**Young's modulus and elastic constant C44 for a set of crystals of four elements**

In the table below are the Young's modulus and elastic constant C44 of 9 crystals of four elements. These values were not taken from elsewhere but calculated by us with PET-OMat-S in UPET 0.3.1.

```json
[
  {"crystal": "GaIn3Sb2As2 (R3m)", "Young's modulus (GPa)": 56, "C44 (GPa)": 19.90},
  {"crystal": "Ba2NbAlSe6 (P4/mmm)", "Young's modulus (GPa)": 71, "C44 (GPa)": 24.42},
  {"crystal": "Ga2InAsP2 (I-4m2)", "Young's modulus (GPa)": 92, "C44 (GPa)": 46.92},
  {"crystal": "NbCr2AlS6 (R3)", "Young's modulus (GPa)": 117, "C44 (GPa)": 51.84},
  {"crystal": "Cd2Fe3Ni3C2 (P4mm)", "Young's modulus (GPa)": 180, "C44 (GPa)": 58.13},
  {"crystal": "CaFe2AsP (I4mm)", "Young's modulus (GPa)": 148, "C44 (GPa)": 65.52},
  {"crystal": "TiTaAl3Co3 (P-4m2)", "Young's modulus (GPa)": 155, "C44 (GPa)": 78.91},
  {"crystal": "Si3GePbC5 (R3m)", "Young's modulus (GPa)": 301, "C44 (GPa)": 105.19},
  {"crystal": "Nb2Cr2SiC3 (P3m1)", "Young's modulus (GPa)": 284, "C44 (GPa)": 137.05}
]
```

The elastic constant C44 ranges from 19.90 GPa for GaIn3Sb2As2 up to 137.05 GPa for Nb2Cr2SiC3. The table suggests that a higher elastic constant C44 goes, more often than not, with a higher Young's modulus. This tendency does not hold everywhere. CaFe2AsP has a higher elastic constant C44 than Cd2Fe3Ni3C2 (65.52 GPa against 58.13 GPa), yet its Young's modulus of 148 GPa is lower than the 180 GPa of Cd2Fe3Ni3C2. For the rest of the table the mean elastic constant C44 is 47.92 GPa, whereas for the 3 crystals that contain carbon it is 100.12 GPa.